For 15 crystals of the Cu3Au type, the bulk modulus and lattice parameter a were calculated with EAM using LAMMPS. The results are given in the table below.

| crystal | bulk modulus (GPa) | a (Å) |
|---|---|---|
| AlCo3 | 200.8 | 3.3966 |
| FeCo3 | 160.9 | 3.5583 |
| FeCu3 | 130.0 | 3.6269 |
| TaCo3 | 225.3 | 3.6675 |
| Cu3Pd | 123.3 | 3.7005 |
| Co3Ag | 159.8 | 3.7220 |
| FePd3 | 196.7 | 3.8288 |
| AlPt3 | 245.2 | 3.9158 |
| FeAg3 | 131.7 | 3.9999 |
| Ag3Pd | 112.0 | 4.0283 |
| Ag3Au | 112.8 | 4.0667 |
| AlAg3 | 95.9 | 4.0707 |
| TiAg3 | 109.4 | 4.1052 |
| Al3Pb | 55.5 | 4.4164 |
| AlPb3 | 54.0 | 4.7837 |

Crystals with a higher bulk modulus generally had a smaller lattice parameter a, although the trend was not strict. Compared with FeCu3, AlPt3 had a higher bulk modulus (245.2 GPa against 130.0 GPa) but a larger lattice parameter a (3.9158 Å against 3.6269 Å), contrary to the trend. Averaged over the 4 crystals that contain cobalt, the bulk modulus was 186.7 GPa, whereas the average over the rest was 124.2 GPa. The bulk modulus was highest for AlPt3 (245.2 GPa) and lowest for AlPb3 (54.0 GPa).